Below are 13 crystals of four elements. The columns give their volume per atom and density. These values come from PET-OMat-S calculations in UPET. Unlike the other values, the mean atomic mass is not computed. It comes from the formula alone.

\begin{tabular}{lrrr}
\hline
crystal & volume per atom (Å³) & mean atomic mass (u) & density (g/cm³) \\
\hline
ScInTeS2 (Imm2) & 33.6 & 70.30 & 3.47 \\
CaLa4ZnSe8 (I-4) & 26.4 & 92.35 & 5.80 \\
Ga2In2As3N (R3m) & 23.1 & 75.98 & 5.46 \\
AlGa2InP4 (Aem2) & 22.1 & 50.64 & 3.80 \\
Na2Li4HgPb (P4/mmm) & 21.3 & 60.19 & 4.68 \\
Ga2In2AsN3 (R3m) & 16.6 & 60.75 & 6.06 \\
W2MoSi5Ge (Cm) & 13.9 & 75.19 & 8.97 \\
MgZnCd2F8 (Immm) & 13.9 & 38.87 & 4.64 \\
Sr2HfTiO6 (I4/m) & 13.1 & 49.76 & 6.33 \\
BaSrTi2O6 (R3m) & 13.0 & 41.67 & 5.34 \\
Sc2GaInN4 (I-4m2) & 11.6 & 41.31 & 5.92 \\
ZrHf2SiO8 (Amm2) & 11.2 & 50.36 & 7.49 \\
AlB3P2N2 (R3m) & 10.1 & 18.67 & 3.08 \\
\hline
\end{tabular}

Of all crystals here, ScInTeS2 has the largest volume per atom. Its value is 33.6 Å³. The smallest volume per atom is that of AlB3P2N2, at 10.1 Å³. The mean atomic mass mostly grows with the volume per atom. A few crystals may break this pattern. MgZnCd2F8 and ZrHf2SiO8 go against this tendency. MgZnCd2F8 has the larger volume per atom, 13.9 Å³ against 11.2 Å³. Yet its mean atomic mass is lower, 38.87 u against 50.36 u. AlGa2InP4 and W2MoSi5Ge likewise go against the tendency. The volume per atom of AlGa2InP4 (22.1 Å³) is larger than that of W2MoSi5Ge (13.9 Å³). Even so, the mean atomic mass of AlGa2InP4 (50.64 u) is lower than that of W2MoSi5Ge (75.19 u). Consider the 3 crystals that contain oxygen. On average their volume per atom is 12.4 Å³. The other crystals average 19.3 Å³.